### Crystals that contain germanium: formation energy, band gap on the k-point mesh and net spin moment per atom

VASP calculations at the PBE+U level provide the formation energy, band gap on the k-point mesh and net spin moment per atom listed here for 8 crystals that contain germanium. Gaps under 0.1 eV are given as zero.

```
crystal	structure	formation energy (eV/atom)	gap on the k-point mesh (eV)	net moment per atom (μB)
ScMnGe2O7	Cmme	-2.50	1.8	0.000
V2GeO5	Cmc2_1	-2.26	1.9	0.000
Mn2GeO4	P2_12_12_1	-2.11	1.6	0.000
Na2MnGeO5	P4/nmm	-1.96	1.2	0.000
FeGe2Pb2O7	P-42_1m	-1.85	1.7	0.000
GdNiSi2Ge	P2/m	-0.62	0.0	0.000
GdMn6Ge6	P6/mmm	-0.29	0.0	0.378
EuGa2Fe6Ge4	P6/mmm	-0.22	0.0	0.237
```

Averaged over the 5 crystals that contain oxygen, the band gap on the k-point mesh is 1.6 eV. For the rest it is 0.0 eV. Where the band gap on the k-point mesh is larger, the formation energy tends to be lower. Not every pair follows this. For V2GeO5, the band gap on the k-point mesh is larger than for ScMnGe2O7 (1.9 eV against 1.8 eV), but the formation energy is higher (-2.26 eV/atom against -2.50 eV/atom).